Below are electron affinity, ionisation energy and minimum direct gap for 9 films with (110) faces. They come from calculations with PBE+D4, carried out in CP2K. Before these calculations, all structures were relaxed with PBE.

| crystal | crystal structure | film | electron affinity (eV) | ionisation energy (eV) | minimum direct gap (eV) |
|---|---|---|---|---|---|
| BaSrCl2F2(110) | Imma | 8.6 Å | 1.3 | 6.5 | 5.2 |
| AlHO2(110) | Pnma | 6.9 Å | 2.8 | 5.9 | 3.4 |
| InAs(110) | zinc blende | 4.4 Å | 3.6 | 5.1 | 1.6 |
| AlAs(110) | zinc blende | 22.3 Å | 4.4 | 5.4 | 1.6 |
| ZnO(110) | zinc blende | 11.5 Å | 4.9 | 6.0 | 1.1 |
| InCuSe2(110) | I-42d | 6.2 Å | 4.3 | 5.1 | 1.0 |
| BaO(110) | rock salt | 6.0 Å | 1.6 | 2.5 | 0.9 |
| AlN(110) | rock salt | 7.2 Å | 3.9 | 4.6 | 0.8 |
| InN(110) | zinc blende | 8.9 Å | 4.8 | 5.2 | 0.5 |

In most pairs of crystals, the one with the larger minimum direct gap also has the higher ionisation energy. BaO(110) and InN(110) go against this tendency. BaO(110) has the larger minimum direct gap (0.9 eV against 0.5 eV), yet its ionisation energy is lower (2.5 eV against 5.2 eV). The ionisation energy is highest for BaSrCl2F2(110), with 6.5 eV, and lowest for BaO(110), with 2.5 eV.